# Arsenic-doped crystals: distance to the site's neighbours, change in volume per atom and substitution energy

This table contains 13 arsenic-doped crystals together with their distance to the site's neighbours, change in volume per atom and substitution energy, each calculated with PET-OMat-S+D3(BJ) as implemented in UPET.

| crystal | crystal structure | defect | mean distance to neighbours (Å) | change in volume (%) | substitution energy (eV) |
|---|---|---|---|---|---|
| Ti2Sn3Se4S6 | P3m1 | As-doped, cell of 45 atoms | 2.70 | -0.268 | 1.4 |
| Hf3SeS5 | P3m1 | As-doped, cell of 36 atoms | 2.63 | 0.346 | 2.8 |
| Hf4SeS7 | P3m1 | As-doped, cell of 36 atoms | 2.62 | 0.445 | 2.8 |
| InSe | P6_3/mmc | As-doped, cell of 32 atoms | 2.61 | -0.061 | 1.4 |
| TiSnS4 | P-3m1 | As-doped, −1.2% biaxial strain in the (0001) plane, cell of 24 atoms | 2.59 | -1.359 | 2.2 |
| Ti2CO2 | I-4m2 | As-doped, cell of 25 atoms | 2.58 | 4.909 | -1.2 |
| MoS2 | P6_3/mmc | As-doped, +3.6% biaxial strain in the (0001) plane, cell of 24 atoms | 2.57 | -0.397 | 1.6 |
| CdSe | zinc blende | As-doped, cell of 32 atoms | 2.56 | 0.128 | 1.8 |
| SrSi2 | P4_332 | As-doped, cell of 24 atoms | 2.49 | 1.206 | -0.1 |
| Ga2In2Se3S | P3m1 | As-doped, cell of 32 atoms | 2.48 | 0.013 | 1.2 |
| PtSnSe2S2 | P3m1 | As-doped, cell of 36 atoms | 2.48 | -0.496 | 0.6 |
| MgZnTe2 | P-4m2 | As-doped, cell of 32 atoms | 2.46 | -1.218 | 1.1 |
| Al2GaIn3N6 | Cm | As-doped, cell of 48 atoms | 2.38 | 3.039 | 3.5 |

Within this table, the change in volume per atom cannot be inferred from the substitution energy. The two show no clear trend. Averaged over the 7 crystals that contain sulfur, the change in volume per atom is -0.245 %, while the other crystals give a mean of 1.334 %. The defects are treated as neutral. Defect energies are given with respect to exchange of atoms with the pure elements.